## Calculated density of states near the Fermi level, density and formation energy of crystals that contain indium

This table covers 11 crystals that contain indium. Their density of states near the Fermi level, density and formation energy were obtained from calculations with PBE in CP2K.

| crystal | DOS within 0.2 eV of the Fermi level (states/eV per atom) | density (g/cm³) | formation energy (eV/atom) |
|---|---|---|---|
| In3BAs2P2 (R3m) | 0.0 | 4.83 | 0.0046 |
| AlIn3P2N2 (P3m1) | 0.1 | 4.87 | -0.0126 |
| In4AsP2N (R3m) | 0.1 | 5.12 | -0.0422 |
| AlIn2As2N (Cm) | 0.0 | 5.20 | -0.2431 |
| LiInO (P4/mmm) | 0.2 | 5.45 | -1.1078 |
| ScInGeTe4 (I-4m2) | 0.4 | 5.70 | -0.5430 |
| GaInSbN (P222_1) | 0.4 | 5.85 | 0.1886 |
| In3Sb2P (I4/mmm) | 0.6 | 6.37 | 0.0483 |
| InTlSeS (P4/mmm) | 0.5 | 6.94 | -0.3356 |
| InBi (P4/nmm) | 0.3 | 8.61 | -0.0040 |
| HfIn3N4 (Pm-3m) | 0.3 | 9.11 | -0.1118 |

A mean density of states near the Fermi level of 0.0 states/eV per atom applies to the 3 crystals that contain arsenic, while the rest average 0.3 states/eV per atom. The density and the density of states near the Fermi level tend to rise together in this table. Take HfIn3N4 and In3Sb2P. The density of HfIn3N4 is higher, 9.11 g/cm³ against 6.37 g/cm³, but its density of states near the Fermi level, 0.3 states/eV per atom, is lower than that of In3Sb2P, 0.6 states/eV per atom. Volumes calculated with PBE tend to exceed measured values by a small amount, so the resulting densities are slightly low.